This table contains 9 films with (010) faces. Their surface energy and work function were computed in VASP with PBE.

```
crystal,crystal structure,film,surface energy (J/m²),work function (eV)
MgZnO2(010),Cmmm,7.9 Å,3.0,5.074
ScAl3Ga2N6(010),C2/m,4.5 Å,2.8,4.706
TaNbAsP(010),Imm2,5.1 Å,2.5,4.435
HfVSi4(010),Amm2,5.3 Å,1.8,4.574
NiPdSi2(010),P2_1/m,6.8 Å,1.5,4.621
Al5Cu3Rh2(010),Cm,4.1 Å,1.4,4.433
TiTaSi4(010),P2_1/m,7.2 Å,1.4,4.335
Ba2Ge(010),Pnma,8.2 Å,0.4,2.222
AuPtSn8(010),C222,11.8 Å,0.3,4.023
```

Where the work function is larger, the surface energy is mostly higher too. This tendency is not followed by NiPdSi2(010) and TaNbAsP(010). Although NiPdSi2(010) has the larger work function (4.621 eV, compared with 4.435 eV for TaNbAsP(010)), its surface energy of 1.5 J/m² is lower than the 2.5 J/m² of TaNbAsP(010). A clear difference in surface energy is found between TaNbAsP(010) (2.5 J/m²) and Al5Cu3Rh2(010) (1.4 J/m²), despite a nearly identical work function of 4.435 eV and 4.433 eV. Of all entries, MgZnO2(010) has the largest work function, at 5.074 eV, while Ba2Ge(010) has the smallest, at 2.222 eV.